## Calculated maximum atomic spin moment, band gap, elastic constant C12 and volume per atom of crystals of four elements

The table lists the maximum atomic spin moment, band gap, elastic constant C12 and volume per atom of 6 crystals of four elements, calculated with PBE in the unnamed code.

| crystal | max. spin moment of an atom (μB) | band gap (eV) | C12 (GPa) | volume per atom (Å³) |
|---|---|---|---|---|
| Sc6Cr2CN (Fm-3m) | 3.9 | 0.000 | 66 | 18.24 |
| La2FeBiO6 (R-3) | 3.8 | 0.157 | 100 | 14.93 |
| ZrHfCrN3 (I4mm) | 2.4 | 0.000 | 152 | 11.24 |
| VCr2AlO6 (R3) | 2.4 | 0.201 | 155 | 9.73 |
| Sr2ZrVO6 (P4/mmm) | 0.7 | 0.000 | 113 | 13.04 |
| Sr2ZrRuO6 (P4/mmm) | 1.1 | 0.000 | 76 | 13.52 |

A larger volume per atom mostly goes with a lower elastic constant C12. La2FeBiO6 departs from this trend: its volume per atom of 14.93 Å³ exceeds the 13.52 Å³ of Sr2ZrRuO6, yet its elastic constant C12 of 100 GPa is higher than the 76 GPa of Sr2ZrRuO6.